Here we collect calculated values of the mean nearest-neighbour distance, maximum zone-centre phonon frequency without LO shift, minimum optical phonon frequency and formation energy for 10 crystals of space group I-4m2. Every value comes from PET-MAD-S 1.6 calculations run in UPET.

```
crystal	mean nearest-neighbour distance (Å)	max. phonon at Γ, no LO shift (cm⁻¹)	min. optical phonon at Γ (cm⁻¹)	formation energy (eV/atom)
TiBN2Cl	1.75	1586.0	120	-1.0348
ZrBN2Cl	1.80	1695.9	161	-1.3841
Sc2AlInN4	2.13	623.8	-161	-1.3449
HfTi2TaN4	2.15	559.3	-68	-1.7302
ZrHfTi2N4	2.17	546.1	155	-1.9324
ZrHfW2N4	2.19	490.0	-261	-0.8270
Hf4CN2	2.25	567.9	127	-1.4837
InB2Sb2As	2.35	645.9	37	0.2344
Al5As4P	2.44	440.8	76	-0.6351
Hg3Pb2S5	2.66	249.8	-48	-0.3023
```

There is a tendency, rather than a strict rule, for a larger mean nearest-neighbour distance to accompany a lower maximum zone-centre phonon frequency without LO shift. One case running against this is InB2Sb2As, whose mean nearest-neighbour distance (2.35 Å) exceeds that of HfTi2TaN4 (2.15 Å) while its maximum zone-centre phonon frequency without LO shift (645.9 cm⁻¹) is higher than that of HfTi2TaN4 (559.3 cm⁻¹). The largest mean nearest-neighbour distance in the table belongs to Hg3Pb2S5, at 2.66 Å, and the smallest to TiBN2Cl, at 1.75 Å.

The phonon frequencies are listed below. Bear in mind that a negative value represents an imaginary frequency, so a structure with one is not stable in this form. Calculations of this kind do not show whether all of these crystals can actually be made, and some of them exist only on paper.